# Transverse speed of sound and elastic constant C12 across crystals that contain palladium

We look at 9 crystals that contain palladium. Their transverse speed of sound and elastic constant C12 were calculated with HSE06. The code was the unnamed code.

```
crystal    structure  transverse speed of sound (km/s)  C12 (GPa)
Sr2ZrPdO6      Fm-3m                             4.062      83.33
Ba2ZrPdO6      Fm-3m                             3.838      89.96
AlPd       CsCl type                             2.750     143.62
Ta3Pd          Pm-3n                             2.529     115.64
Y3Zn2Pd       P4/mmm                             2.396      51.10
CuPd2Sn       P4/mmm                             2.147     116.70
SrPdGe3         I4mm                             2.043      65.89
Pd3Se2           R32                             2.022      91.82
GaPd       CsCl type                             1.752     131.21
```

AlPd has the highest elastic constant C12, at 143.62 GPa. Y3Zn2Pd has the lowest, at 51.10 GPa. Elastic constant C12 does not tell us much about transverse speed of sound here. There is no clear pattern.